Crystals of space group Pm that contain oxygen: calculated volume per atom and band gap

In a series of SIESTA calculations with revPBE, the volume per atom and band gap were determined for 6 crystals of space group Pm that contain oxygen, and the table summarizes the outcome. Unlike the other columns, the mean atomic mass was not calculated but derived from the formula of each crystal.

```
crystal    mean atomic mass (u)  volume per atom (Å³)  band gap (eV)
Ba2VSbO6                   54.3                19.066            0.0
ZrMoO5                     38.2                14.260            0.8
BaSrVSbO6                  49.4                18.007            0.0
Al2GaInO6                  33.5                11.358            2.1
Sr2VSbO6                   44.4                16.868            0.0
Ta3NbO10                   56.8                14.229            1.6
```

The volume per atom of Ba2VSbO6, 19.066 Å³, is the largest in the set, whereas that of Al2GaInO6, 11.358 Å³, is the smallest. The band gap and the volume per atom broadly move in opposite directions, so that crystals whose band gap is larger usually have a smaller volume per atom. Averaged over the 3 crystals that contain vanadium, the volume per atom comes to 17.980 Å³, compared with 13.282 Å³ for the others. As a rule, revPBE underestimates band gaps compared with measurement.